With VASP, the band gap on the k-point mesh and volume per atom were computed at the PBE+U level for 12 crystals of space group P2_1, which are collected in the following table. Zero stands for any gap under 0.1 eV. The column for the mean atomic mass is derived from the chemical formula of each crystal.

```
crystal     mean atomic mass (u)  gap on the k-point mesh (eV)  volume per atom (Å³)
RbMnPO4                    33.63                          3.28                  16.8
HfVF7                      40.27                          3.06                  14.7
NaFeP2O7                   22.98                          2.73                  12.6
RbGdSiS4                   57.01                          2.73                  27.0
LaMnF7                     36.31                          2.70                  15.7
Sr2Al3NiO8                 31.63                          2.14                  14.3
MnWBi3O9                   72.12                          1.31                  14.0
CaLaCo3O7                  38.98                          1.29                  13.9
Cr2CoO5                    30.37                          1.09                  11.7
LiMnOF3                    22.48                          1.05                  11.4
MnAgP2O7                   30.61                          0.85                  12.8
MnCuOF3                    31.91                          0.63                  12.8
```

In general, a larger volume per atom goes with a larger band gap on the k-point mesh in this table, although the relation does not hold for every pair. One deviation is found for MnWBi3O9 and NaFeP2O7. The volume per atom is 14.0 Å³ for MnWBi3O9 and 12.6 Å³ for NaFeP2O7, while the band gap on the k-point mesh is 1.31 eV and 2.73 eV, so the band gap on the k-point mesh of MnWBi3O9 is smaller despite its larger volume per atom. A similar volume per atom does not imply a similar band gap on the k-point mesh, as seen for NaFeP2O7 (12.6 Å³, 2.73 eV) and MnCuOF3 (12.8 Å³, 0.63 eV).